Crystals of four elements: calculated formation energy, mean nearest-neighbour distance and degree of spin polarisation near the Fermi level

The following table summarises the formation energy, mean nearest-neighbour distance and degree of spin polarisation near the Fermi level obtained so far for 15 crystals of four elements. Every value comes from a calculation with PBE, run in CP2K.

```
crystal,structure,formation energy (eV/atom),mean nearest-neighbour distance (Å),degree of spin polarisation (%)
TiTaCoRu,P4mm,-0.4181,2.65,44
Sc2AlRuO6,R3,-2.6252,1.97,99
Sr2RuPbO6,I4/m,-1.7357,2.14,5
Ca2TiRuO6,I4/m,-2.4678,2.06,95
Sr2TaRuO6,C2/m,-2.5260,2.12,88
Sr2CrAgO4,P4/mmm,-1.8123,2.23,79
Ba2SrIrO6,Fm-3m,-2.0936,2.21,27
Ba2CaIrO6,Fm-3m,-2.1768,2.19,27
Ti3Pb3S2O2,C2,-1.0014,2.31,2
Ti3Sn3S2O2,C2,-1.0125,2.27,2
Sr2NbRuO6,I4/m,-2.4160,2.14,88
BaSrRu2O6,Amm2,-1.6868,2.14,9
CrCu2SnS4,I-42m,-0.3946,2.33,69
Ba2NbFeO6,P4/mmm,-2.5060,2.17,56
LuScMn2O6,P-3m1,-2.6658,1.98,95
```

The mean degree of spin polarisation near the Fermi level of the 3 crystals that contain sulfur is 24 %. The crystals that remain have a mean degree of spin polarisation near the Fermi level of 59 %. In most cases, the crystals whose degree of spin polarisation near the Fermi level is higher are those whose formation energy is lower. The comparison between CrCu2SnS4 and Sr2RuPbO6 runs the other way. Although the degree of spin polarisation near the Fermi level of CrCu2SnS4 is higher, at 69 % against 5 %, its formation energy is higher, at -0.3946 eV/atom against -1.7357 eV/atom.